Below are the volume per atom, shear modulus and Debye temperature for 15 crystals that contain sulfur. All values are my own calculations, done with PET-OMat-S in UPET.

```
crystal       structure  volume per atom (Å³)  shear modulus (GPa)  elastic Debye temperature (K)
Zn4HgS5             R3m                  21.4                29.02                            294
HfS2             Pca2_1                  19.9                43.55                            312
Pb2Se3S            R-3m                  29.2                12.58                            150
ZnCo4CuS8         F-43m                  15.6                38.11                            380
Mn2TeS             R-3m                  19.1                33.79                            296
SnPb3S4            Cmmm                  26.5                26.60                            220
Zn3SiGe2C3S3       P31c                  15.1                71.48                            526
Pb4TeSeS2          Cmmm                  30.0                22.49                            184
Cd3CoS4            Amm2                  24.0                21.19                            250
Pd3PtS4            Fmmm                  19.2                23.79                            233
BaPbS2           P2_1/c                  31.9                14.99                            175
Zn2CrAl3S8         R-3m                  18.2                41.73                            443
CdAg2SnTe3S          Cc                  32.2                12.70                            159
Cu4Hg2GeSnS8       Amm2                  21.1                23.89                            254
Zn2Cd9HgS12          Cm                  25.2                18.89                            228
```

On the whole, the Debye temperature is higher where the shear modulus is higher. One pair that does not fit is SnPb3S4 (shear modulus 26.60 GPa, Debye temperature 220 K) and Cd3CoS4 (shear modulus 21.19 GPa, Debye temperature 250 K). The shear modulus of SnPb3S4 is higher, and still its Debye temperature is lower. Among the entries, 5 crystals contain zinc. Their mean shear modulus is 39.85 GPa, while the others average 23.56 GPa.